Calculated gap between filled and empty levels and maximum atomic spin moment of point defects in crystals that contain aluminium

For each of 7 point defects in crystals that contain aluminium, the table lists the gap between filled and empty levels and maximum atomic spin moment. These are computed values, obtained with r2SCAN0 as implemented in VASP 6.6.1. We took the crystal structures from an earlier relaxation with PBE.

| crystal | crystal structure | defect | gap between filled and empty levels (eV) | max. spin moment of an atom (μB) |
|---|---|---|---|---|
| CaAlF5 | C2/c | Pb-doped, cell of 28 atoms | 2.4 | 0.32 |
| Al5BP6 | Cm | H interstitial, cell of 37 atoms | 2.3 | 0.36 |
| ScAl2N3 | P-3m1 | H interstitial, cell of 37 atoms | 1.4 | 0.21 |
| Al3GaO6 | R3 | 16.7% Sn | 1.2 | 0.37 |
| AlIn3N4 | P3m1 | N interstitial, cell of 33 atoms | 0.0 | 0.51 |
| AlGaIn2O6 | P-6m2 | Hg-doped, cell of 30 atoms | 0.0 | 0.13 |
| AlGaO3 | C2/m | 25% Mg | 0.0 | 0.22 |

The 3 crystals that contain oxygen have a mean gap between filled and empty levels of 0.4 eV. For the others, the mean is 1.5 eV. The gap between filled and empty levels does not follow the maximum atomic spin moment in any clear way here.